Calculated minimum direct gaps for crystals of space group P3m1 that contain selenium

The values of minimum direct gaps shown here for 12 crystals of space group P3m1 that contain selenium were obtained from calculations with HSE06, run in VASP. Before these calculations, all structures were relaxed with PBE+D3(BJ). The mean atomic mass in the table comes from the formula of each crystal rather than from the calculations. The calculations describe the crystals as given, but they cannot show whether each one can be made, and some have so far existed only on paper.

| crystal | minimum direct gap (eV) | mean atomic mass (u) |
|---|---|---|
| In2SeS | 1.33 | 85.2 |
| Hf4Se3S5 | 1.50 | 92.6 |
| TiSn3SeS7 | 0.98 | 58.9 |
| Zr2SeS3 | 1.84 | 59.6 |
| Ga2In2Se3S | 1.40 | 79.8 |
| W2Mo2TeSe7 | 1.30 | 103.3 |
| W2SeS3 | 1.95 | 90.5 |
| Zr2HfSeS5 | 1.82 | 66.7 |
| Zr4HfSe5S5 | 1.50 | 73.2 |
| ZrHf2Se5S | 1.67 | 97.2 |
| Ga2SeS | 2.04 | 62.6 |
| Hf2SeS3 | 2.19 | 88.7 |

The minimum direct gap ranges from 0.98 eV for TiSn3SeS7 to 2.19 eV for Hf2SeS3. Within this set, there is no evident tendency linking minimum direct gap with mean atomic mass.